# Table: gap between filled and empty levels and maximum atomic spin moment for copper-doped crystals that contain fluorine

The gap between filled and empty levels and maximum atomic spin moment of 7 copper-doped crystals that contain fluorine follow, all computed in GPAW with PBEsol.

| crystal | crystal structure | defect | gap between filled and empty levels (eV) | max. spin moment of an atom (μB) |
|---|---|---|---|---|
| CaF2 | fluorite | Cu-doped, cell of 24 atoms | 0.701 | 0.721 |
| Cd2HgF6 | P-3m1 | Cu-doped, cell of 36 atoms | 0.613 | 0.715 |
| PbF2 | Immm | Cu-doped, +1.6% biaxial strain in the (110) plane, cell of 24 atoms | 0.540 | 0.704 |
| MgF2 | P4_2/mnm | Cu-doped, −2.4% biaxial strain in the (001) plane, cell of 24 atoms | 0.000 | 0.756 |
| KMnF3 | cubic perovskite | Cu-doped, cell of 40 atoms | 0.000 | 4.366 |
| NiPtF4 | Cmmm | Cu-doped, cell of 24 atoms | 0.000 | 1.461 |
| CoF2 | P4_2/mnm | Cu-doped, −1.6% biaxial strain in the (001) plane, cell of 24 atoms | 0.000 | 2.699 |

Across the table, gaps between filled and empty levels and maximum atomic spin moments mostly move in opposite directions. Compare Cu-doped CaF2 with Cu-doped PbF2: the gap between filled and empty levels of Cu-doped CaF2 is larger at 0.701 eV (against 0.540 eV), but its maximum atomic spin moment of 0.721 μB is larger than the 0.704 μB of Cu-doped PbF2.